**Crystals of three elements: calculated longitudinal speed of sound and formation energy**

Listed below are 11 crystals of three elements together with their longitudinal speed of sound and formation energy. These quantities were computed at the MACE-MPA-0 level, and MACE 0.3.16 was used for all calculations.

| crystal | structure | longitudinal speed of sound (km/s) | formation energy (eV/atom) |
|---|---|---|---|
| Y2CuO4 | I4/mmm | 6.299 | -2.8119 |
| HfNbN2 | P4/mmm | 6.184 | -1.3871 |
| RbInS2 | I4/mcm | 3.142 | -0.9122 |
| Li9Sb2As | Immm | 4.771 | -0.6472 |
| Al8CoNi3 | C2/m | 6.460 | -0.4156 |
| AlIn3Se4 | Pm-3m | 3.156 | -0.4094 |
| Al4SbAs3 | Amm2 | 5.411 | -0.3820 |
| Fe3NiB4 | Imm2 | 7.731 | -0.3209 |
| TaNbRu2 | Pmmm | 4.900 | -0.2631 |
| Ni4Te3Se | P-6m2 | 4.083 | -0.2047 |
| In3SbAs2 | Imm2 | 3.591 | -0.1914 |

The lowest formation energy is obtained for Y2CuO4, with -2.8119 eV/atom, and the highest for In3SbAs2, with -0.1914 eV/atom. For the crystals in the table, the formation energy gives no clear indication of the longitudinal speed of sound. For Al8CoNi3 and AlIn3Se4, the formation energy is practically identical, at -0.4156 eV/atom and -0.4094 eV/atom, whereas the longitudinal speed of sound differs markedly, at 6.460 km/s and 3.156 km/s.